### Crystals of space group C2/m: formation energy and minimum optical phonon frequency

For each of 12 crystals of space group C2/m, the table gives formation energy and minimum optical phonon frequency. Values are results of PBEsol calculations carried out with the unnamed plane-wave code.

| crystal | formation energy (eV/atom) | min. optical phonon at Γ (cm⁻¹) |
|---|---|---|
| TaNbAl6 | −0.3772 | 145.91 |
| Zr5HfN6 | −1.9300 | 125.12 |
| TiSi3O8 | −2.8106 | 123.85 |
| Zr3Hf2N5 | −1.9173 | 118.77 |
| Mg5SeS4 | −1.4440 | 108.40 |
| TiMoN2 | −1.1704 | 87.84 |
| AlCuAg | −0.0833 | 76.72 |
| Ti3Pb2O8 | −2.5357 | 73.03 |
| Ta2WC3 | −0.3978 | 68.26 |
| MgNb2O6 | −2.7304 | −75.36 |
| LiGaCo2O4 | −1.1158 | −88.93 |
| InAlN2 | −0.3865 | −143.32 |

In these data the minimum optical phonon frequency is not a useful indicator of the formation energy. A negative value in this table stands for an imaginary phonon frequency and means that the structure is unstable in this form.